For this part of the report we calculated the band gap and formation energy of 9 crystals that contain oxygen using PBEsol in GPAW 26.7.0, and the results are collected in the table. We did not need any calculation for the mean atomic mass, because it comes straight from the formula.

| crystal | band gap (eV) | mean atomic mass (u) | formation energy (eV/atom) |
|---|---|---|---|
| SrZr2PbO6 (Pmm2) | 3.360 | 57 | -2.9467 |
| TaIr2RuO8 (Cmm2) | 0.000 | 66 | -1.4252 |
| Na6S5O (P3) | 0.909 | 26 | -0.8941 |
| ZrHfGe2O8 (C222) | 3.068 | 45 | -2.5328 |
| CoPdSeO (R3m) | 0.000 | 65 | -0.3450 |
| Na2NiO2 (P2_1/m) | 0.545 | 27 | -1.1770 |
| Ti2N2O (Cmc2_1) | 2.124 | 28 | -1.8458 |
| TaSnPb2O6 (P4/mmm) | 0.000 | 81 | -1.7433 |
| WO3 (P4/nmm) | 0.520 | 58 | -2.1914 |

In general, the mean atomic mass goes down as the band gap goes up, although not in every case. SrZr2PbO6 and Na6S5O depart from this pattern. The band gap is larger for SrZr2PbO6 (3.360 eV) than for Na6S5O (0.909 eV), yet the mean atomic mass of SrZr2PbO6, at 57 u, is higher than the 26 u found for Na6S5O. ZrHfGe2O8 compared with Na2NiO2 does not follow the tendency either. With 3.068 eV against 0.545 eV, ZrHfGe2O8 has the larger band gap, yet ZrHfGe2O8 has a mean atomic mass of 45 u, which is higher than the 27 u we got for Na2NiO2.